### Computed minimum direct gap and formation energy of crystals that contain boron

The table below lists the minimum direct gap and formation energy of 16 crystals that contain boron, calculated with PBEsol in Quantum ESPRESSO.

```
crystal      structure  minimum direct gap (eV)  formation energy (eV/atom)
LiBF4            P-43m                     9.04                     −2.9193
NaLiB2Cl8         Amm2                     5.66                     −1.2548
AlGaB2N4          Amm2                     3.12                     −0.8789
Al3Ga2BN6           Cm                     3.07                     −1.0346
Al2B3N5             Cm                     2.98                     −1.1322
YSc3In2B3N9       P31m                     2.12                     −0.8120
AlB2As2P          P3m1                     1.55                     −0.0944
CrBO3             R-3c                     1.48                     −2.2323
YAlB2N4           P3m1                     1.39                     −0.7184
AlBP2             P3m1                     1.22                     −0.2027
Al2InBN4          P3m1                     1.17                     −0.7022
GaB2PN2             Cm                     1.14                     −0.3941
B2SbP            P-4m2                     0.65                      0.0921
Al2B3As5           R3m                     0.63                      0.0382
Al2BAs3           P3m1                     0.39                     −0.0954
AlIn2B2P5           Cm                     0.21                     −0.1546
```

Of all the crystals here, LiBF4 has the largest minimum direct gap (9.04 eV), while AlIn2B2P5 has the smallest (0.21 eV). On the whole, the minimum direct gap tends to be smaller where the formation energy is higher. Compare AlGaB2N4 and CrBO3: the formation energy is higher for AlGaB2N4 (−0.8789 eV/atom, against −2.2323 eV/atom), but the minimum direct gap is larger (3.12 eV, against 1.48 eV).